## Crystals of space group I-4m2 that contain carbon: lattice parameter c, phonon-limited resistivity at 300 K and density of states near the Fermi level

For 8 crystals of space group I-4m2 that contain carbon, the table gives lattice parameter c, phonon-limited resistivity at 300 K and density of states near the Fermi level. Everything in it was computed with PBEsol in the unnamed code.

```
crystal    c (Å)  resistivity from phonons at 300 K (μΩ cm)  DOS within 0.2 eV of the Fermi level (states/eV per atom)
TiMoC       8.49                                      42.28                                                        0.6
TiTaNb2C4   8.81                                      18.38                                                        0.3
Zr4CN2      9.27                                      40.12                                                        0.6
TiTa2NbC4   8.82                                      16.99                                                        0.3
TiWC        8.50                                      45.09                                                        0.6
ZrTi2WC4    8.77                                      40.14                                                        0.3
Nb4CN2      8.69                                      37.42                                                        0.5
Ti2Mo2CN    8.42                                      78.75                                                        0.8
```

Crystals with a higher density of states near the Fermi level mostly have a higher phonon-limited resistivity at 300 K as well, though not in every case. Nb4CN2 doesn't fit that tendency. Its density of states near the Fermi level is higher than that of ZrTi2WC4 (0.5 states/eV per atom against 0.3 states/eV per atom), yet its phonon-limited resistivity at 300 K is lower (37.42 μΩ cm against 40.14 μΩ cm). Split the table by whether the crystals contain niobium: the 3 that do average 24.26 μΩ cm in phonon-limited resistivity at 300 K, the others 49.28 μΩ cm. These results don't settle whether all of the crystals can be made. Some are known only from calculations.